Here we gather the calculated distance to the site's neighbours, change in volume per atom and maximum gap near the Fermi level of 10 point defects in crystals that contain sulfur. Every value was obtained with PBE+D3(BJ) using Quantum ESPRESSO 7.5.

```
crystal,crystal structure,defect,mean distance to neighbours (Å),change in volume (%),max. gap near the Fermi level (eV)
SnSeS,P-3m1,"I-doped, cell of 24 atoms",3.04,3.37,0.7
GaIn3Se2S2,P3m1,"I-doped, cell of 32 atoms",2.82,1.82,0.6
Sn2Se3S,P2/m,"Br-doped, cell of 24 atoms",2.91,1.49,0.4
CuBiSCl2,Cmcm,"Se-doped, cell of 30 atoms",2.40,1.29,0.7
BiSI,Pnma,"Se-doped, cell of 24 atoms",2.81,0.97,1.6
In2SeS,R3m,14.3% Cl,2.71,0.50,0.4
BiSBr,Pnma,12.5% Pb,2.91,-0.38,1.8
GaInS2,P-6m2,"Cd-doped, cell of 32 atoms",2.58,-1.25,0.7
Al4TeSeS2,P3m1,25% Zn,2.33,-1.31,0.2
SnS2,CdI2 type,"25% Al, −2.4% biaxial strain in the (0001) plane",2.43,-7.31,0.8
```

- The change in volume per atom ranges from −7.31 % for SnS2 with 25% Al up to 3.37 % for I-doped SnSeS, so these two crystals mark the smallest and the largest change in volume per atom in the table.
- Crystals with a larger distance to the site's neighbours tend to have a larger change in volume per atom as well, although this is a tendency rather than a strict rule.
- A counterexample is provided by BiSBr with 12.5% Pb, whose distance to the site's neighbours of 2.91 Å is larger than the 2.40 Å of Se-doped CuBiSCl2, while its change in volume per atom (−0.38 %) is nevertheless smaller than the 1.29 % of Se-doped CuBiSCl2.
- The 5 crystals that contain selenium have a mean change in volume per atom of 1.17 %, compared with −1.34 % for the remaining ones.